r2SCAN calculations in VASP 6.6.1 give the density and band gap shown below for 9 crystals that contain lead. The mean atomic mass is taken from the formula rather than computed.

```
crystal     structure  density (g/cm³)  band gap (eV)  mean atomic mass (u)
Si5PbC6          P3m1              5.0          0.415                    35
PtPb4            Ccce             12.2          0.000                   205
Mg4PbSe2S3       I4mm              4.3          1.331                    56
MnPbTeS           R3m              6.9          0.777                   105
AgAuPb3            C2             11.7          0.000                   185
CsPbI2Br       P4/mmm              4.7          1.745                   135
SrPbO3         I4/mcm              7.7          0.382                    69
KTlPb2I6         Amm2              5.5          2.678                   142
ZrTiSnPbO6       Pmm2              6.8          1.749                    56
```

Where the band gap is larger, the density is usually lower. This does not hold for KTlPb2I6 and Mg4PbSe2S3. Although KTlPb2I6 has the larger band gap (2.678 eV against 1.331 eV), its density of 5.5 g/cm³ is higher than the 4.3 g/cm³ of Mg4PbSe2S3.